I calculated the minimum direct gaps of 9 crystals that contain selenium with LDA, running SIESTA, and set out the values in the table below. I did not relax the structures with the method used for the properties but beforehand, with PBE. Unlike the other columns, the mean atomic mass requires no calculation of the kind described here, since it is fixed by the formula.

\begin{tabular}{lrr}
\hline
crystal & minimum direct gap (eV) & mean atomic mass (u) \\
\hline
Pb6Te2SeS3 (P2/m) & 0.2 & 139.46 \\
BaPt2Se3 (P4\_12\_12) & 0.7 & 127.40 \\
ZnGa2Se4 (I-42m) & 0.8 & 74.39 \\
MgPb4Te2Se3 (Cm) & 0.9 & 134.52 \\
MgCd2SeS2 (P3m1) & 1.0 & 65.37 \\
Zn3Se2S (P3m1) & 1.2 & 64.36 \\
K2Au2GeSe4 (Fddd) & 1.2 & 95.63 \\
GeSe2 (I-42d) & 1.5 & 76.86 \\
MgZnSeS (P3m1) & 1.6 & 50.18 \\
\hline
\end{tabular}

By and large, mean atomic mass and minimum direct gap run against each other in this table. I note an exception in K2Au2GeSe4 and ZnGa2Se4. Although K2Au2GeSe4 has a higher mean atomic mass (95.63 u) than ZnGa2Se4 (74.39 u), its minimum direct gap of 1.2 eV is larger than the 0.8 eV found for ZnGa2Se4. GeSe2 and MgCd2SeS2 also run against the tendency: the mean atomic mass is 76.86 u for GeSe2 and 65.37 u for MgCd2SeS2, yet the minimum direct gap is 1.5 eV for GeSe2 and 1.0 eV for MgCd2SeS2, so the minimum direct gap of GeSe2 is larger. The minimum direct gap ranges from 0.2 eV for Pb6Te2SeS3 to 1.6 eV for MgZnSeS.